This table collects calculated work function and density of states near the Fermi level for 11 films that contain strontium, obtained with PBE in GPAW. The crystal structures had been relaxed beforehand with a different method, PBEsol.

\begin{tabular}{lrrrr}
\hline
crystal & crystal structure & film & work function (eV) & DOS within 0.2 eV of the Fermi level (states/eV per atom) \\
\hline
Sr3CaCd2P3Br3(110) & – & 9 Å, Cd at the surface & 3.90 & 0.332 \\
SrSnP(100) & – & 9 Å, Sn at the surface & 3.32 & 0.355 \\
SrPb(010) & Cmcm & 12.2 Å & 2.28 & 0.411 \\
Sr3La2Si10(11-20) & – & 10 Å, La at the surface & 3.81 & 0.420 \\
SrNi2Ge2(100) & I4/mmm & 6.2 Å & 3.58 & 0.547 \\
Sr5Al3Ga5Sn2(11-20) & – & 11 Å, Sn at the surface & 3.69 & 0.630 \\
SrCo2Ge2(101) & I4/mmm & 11.2 Å & 4.24 & 0.636 \\
Sr5Al3Ga5In2(11-20) & – & 11 Å, In at the surface & 3.75 & 0.776 \\
SrAlGa(11-20) & – & 11 Å, Al at the surface & 3.60 & 0.893 \\
Sr4AuAsC2(001) & – & 10 Å, As at the surface & 2.71 & 0.938 \\
BaSr(010) & Cmmm & 6.7 Å & 2.48 & 1.401 \\
\hline
\end{tabular}

Sorting by the density of states near the Fermi level gives no clear order in the work function. The highest density of states near the Fermi level in the table belongs to BaSr(010), at 1.401 states/eV per atom, and the lowest to Sr3CaCd2P3Br3(110), at 0.332 states/eV per atom.